### Table: volume per atom and density for crystals of space group P-3m1

Here are the calculated volume per atom and density for 12 crystals of space group P-3m1, obtained with PBE in the unnamed code. The mean atomic mass in the table is not a calculated result. It follows from the formula.

| crystal | volume per atom (Å³) | mean atomic mass (u) | density (g/cm³) |
|---|---|---|---|
| GaP | 19.97 | 50.35 | 4.2 |
| Si3P2 | 16.00 | 29.24 | 3.0 |
| Zr2Si3 | 18.81 | 53.34 | 4.7 |
| HfB | 14.11 | 94.65 | 11.1 |
| Ca2B3 | 15.94 | 22.52 | 2.3 |
| Mg8H | 20.44 | 21.72 | 1.8 |
| Y2ScAu | 28.19 | 104.93 | 6.2 |
| ZrNb2C3 | 11.81 | 52.18 | 7.3 |
| Rh | 14.08 | 102.91 | 12.1 |
| VAl4N2 | 13.45 | 26.70 | 3.3 |
| BiSbS4 | 27.30 | 76.50 | 4.7 |
| Be5Te2 | 17.75 | 42.89 | 4.0 |

The density does not follow the volume per atom in any clear way in this set. The relation used here: density equals mean atomic mass divided by volume per atom. With the mass in u and the volume in Å³, a factor of 1.6605 converts the result to g/cm³. Of the crystals in the table, Y2ScAu has the largest volume per atom, 28.19 Å³, and ZrNb2C3 the smallest volume per atom, 11.81 Å³. With PBE, volumes usually come out slightly too large and densities slightly too low.